Below, 9 crystals of space group C2 are compared by their density and effective electron mass, each calculated with PBE+D3 as implemented in SIESTA.

| crystal | density (g/cm³) | electron mass (mₑ) |
|---|---|---|
| Si2SnS6 | 2.9 | 0.49 |
| CsRb3Ga4S8 | 3.2 | 0.32 |
| Cs3RbGa4S8 | 3.4 | 0.32 |
| Li4Cd2SiGeO8 | 4.1 | 0.44 |
| Ga3In2P5 | 4.3 | 0.08 |
| ZnBeGe2As2P2 | 4.4 | 0.21 |
| Mg2Cd3HgTe6 | 5.5 | 0.09 |
| Mg2CdHg3Te6 | 6.2 | 0.07 |
| Ga3In2N5 | 6.3 | 0.07 |

The effective electron mass and the density tend to run counter to each other, with a larger effective electron mass generally accompanied by a lower density. Still, there are departures from the trend, such as Li4Cd2SiGeO8 and CsRb3Ga4S8. Here Li4Cd2SiGeO8 has the larger effective electron mass, at 0.44 mₑ against 0.32 mₑ, while its density is higher, at 4.1 g/cm³ against 3.2 g/cm³.